Calculations with PBEsol+D3(BJ)+ATM in GPAW provided the densities of 13 crystals of two elements, which are summarized in the table below. Note on the table: the mean atomic mass follows from the formula and is not an output of the calculations.

| crystal | structure | mean atomic mass (u) | density (g/cm³) |
|---|---|---|---|
| In3Sb | Cu3Au type | 116.6 | 7.7 |
| RbAu | CsCl type | 141.2 | 7.8 |
| CuCl2 | P4/mmm | 44.8 | 3.1 |
| AlCu3 | Cu3Au type | 54.4 | 7.7 |
| Li2S | antifluorite | 15.3 | 1.8 |
| TiSe | P4/nmm | 63.4 | 5.3 |
| AlNi | P4/mmm | 42.8 | 6.2 |
| TiSi | Cmmm | 38.0 | 4.6 |
| AlPt | CsCl type | 111.0 | 13.1 |
| ZnO | wurtzite | 40.7 | 5.8 |
| Li2Se | antifluorite | 31.0 | 3.1 |
| TiO | Pm-3m | 31.9 | 4.9 |
| AgCl | rock salt | 71.7 | 6.1 |

- There is a general tendency for the mean atomic mass to be higher in crystals whose density is higher.
- An exception is found in AlNi and TiSe. The density is 6.2 g/cm³ for AlNi and 5.3 g/cm³ for TiSe, so AlNi has the higher density, while its mean atomic mass, 42.8 u, is lower than that of TiSe, 63.4 u.
- TiSe has the heavier atoms, yet it is less dense than AlNi. The explanation is the volume per atom: 19.81 Å³ for TiSe and 11.54 Å³ for AlNi. Dividing mass by volume, the larger volume of TiSe gives it the lower density.
- The density ranges from 1.8 g/cm³ for Li2S to 13.1 g/cm³ for AlPt.